## Computed formation energy and density of states near the Fermi level for crystals of space group Pm

Listed below are 8 crystals of space group Pm together with their formation energy and density of states near the Fermi level. These values were obtained from PBE calculations in Quantum ESPRESSO. Unlike the other columns, the mean atomic mass derives from the chemical formula alone.

```
crystal     formation energy (eV/atom)  mean atomic mass (u)  DOS within 0.2 eV of the Fermi level (states/eV per atom)
Ti3VB4                         -0.8343                 29.72                                                      0.491
Ti3CoSi3Ge                     -0.5002                 44.93                                                      0.608
Zr3VB4                         -0.6569                 45.98                                                      0.612
Ti3PtSi4                       -0.5882                 56.38                                                      0.638
Hf3VB4                         -0.6929                 78.71                                                      0.467
Ta2WCN2                        -0.6476                 97.63                                                      0.139
PdPtGe                         -0.4448                124.71                                                      0.238
Zn2PbBi                         0.0902                136.73                                                      0.412
```

At 0.638 states/eV per atom, the density of states near the Fermi level of Ti3PtSi4 is the highest in this set. That of Ta2WCN2, at 0.139 states/eV per atom, is the lowest. The data indicate that density of states near the Fermi level and mean atomic mass tend to move in opposite directions. A higher density of states near the Fermi level is mostly accompanied by a lower mean atomic mass.

One exception is Ti3PtSi4, compared with Ti3VB4. Although the density of states near the Fermi level of Ti3PtSi4 is higher (0.638 states/eV per atom against 0.491 states/eV per atom), its mean atomic mass (56.38 u) is higher than that of Ti3VB4 (29.72 u). Going down the group for the one changing element, the density of states near the Fermi level varies without a consistent direction: Ti3VB4 0.491 states/eV per atom, Zr3VB4 0.612 states/eV per atom, Hf3VB4 0.467 states/eV per atom.